Below are 15 crystals of three elements. Their densities come from calculations with PBE, run in VASP. One column needs no calculation at all. The mean atomic mass comes straight from the chemical formula. Volumes calculated with PBE are usually slightly larger than measured ones, which makes the densities slightly too low.

```
crystal,density (g/cm³),mean atomic mass (u)
BeCd3O4 (P-43m),6.2,51.3
TiTl2Sb3 (P6/mmm),7.3,137.0
Ga4P3N (I-42m),4.4,48.2
Zr3AlN3 (P6_3/m),6.1,49.0
DyRhN2 (P4/mmm),10.5,73.4
MgCd3Se3 (P-6m2),4.0,85.5
Al3B2Sb (Amm2),4.0,37.4
Ta2Si2O (P4mm),10.0,86.8
Mg5ZnS6 (P1),3.0,31.6
Nb2SnSe (P4/nmm),7.9,95.9
BaTa2Tl3 (P6/mmm),11.5,185.4
ZrNb2N4 (I-42m),5.0,47.6
ZnSnN2 (R-3m),7.6,53.0
SrHgI3 (P6_3/mmc),5.2,133.8
Sr2Hf2W (P3m1),8.6,143.2
```

The highest density in this set belongs to BaTa2Tl3, and the lowest density belongs to Mg5ZnS6. Their values are 11.5 g/cm³ and 3.0 g/cm³. Sorting the rows by density reveals a pattern. Crystals whose density is higher tend to have a mean atomic mass that is higher, though not in every case. DyRhN2 and TiTl2Sb3 go against this tendency. DyRhN2 has the higher density of the two (10.5 g/cm³ and 7.3 g/cm³), but its mean atomic mass of 73.4 u is lower than that of TiTl2Sb3, which is 137.0 u. The heavier atoms of TiTl2Sb3 would, on their own, raise its density. Its volume per atom, however, is 31.0 Å³, while that of DyRhN2 is 11.6 Å³. Density is mass divided by volume, so the larger volume makes TiTl2Sb3 the less dense of the two. Another exception is Zr3AlN3 compared with MgCd3Se3. Zr3AlN3 has the higher density, 6.1 g/cm³ against 4.0 g/cm³. Yet its mean atomic mass is lower, 49.0 u compared with 85.5 u. At first sight it is odd that MgCd3Se3 is less dense than Zr3AlN3, since its atoms are heavier. The volume per atom explains it. It is 35.1 Å³ for MgCd3Se3 and 13.3 Å³ for Zr3AlN3. Because density is mass over volume, this difference outweighs the larger mass.